We computed density and mean nearest-neighbour distance with MACE-MPA-0 in MACE for 7 crystals that contain zirconium, and the table gives the results. The mean atomic mass simply comes from the formula and is not an output of the calculations.

```
crystal,structure,mean atomic mass (u),density (g/cm³),mean nearest-neighbour distance (Å)
ZrHf2NbN4,Cmmm,74.64,10.66,2.26
ZrHf2GeO8,P-42m,54.07,8.19,1.97
Zr3Ti3WN7,Cm,49.94,7.62,2.14
ZrTi2N3,P-3m1,38.16,6.11,2.17
ZrTiNb2O8,Pm,37.74,5.66,2.04
ZrTeH2O6,R-3,31.68,5.47,1.59
ZrSi4GeN8,I-4,27.73,4.16,1.78
```

The largest mean nearest-neighbour distance in the table belongs to ZrHf2NbN4 (2.26 Å), the smallest to ZrTeH2O6 (1.59 Å). The density and the mean nearest-neighbour distance tend to go up together: where the density is higher, the mean nearest-neighbour distance is mostly larger as well. The tendency does not hold for ZrHf2GeO8 compared with ZrTi2N3. Although the density of ZrHf2GeO8 is higher, at 8.19 g/cm³ against 6.11 g/cm³, its mean nearest-neighbour distance of 1.97 Å is smaller than the 2.17 Å of ZrTi2N3.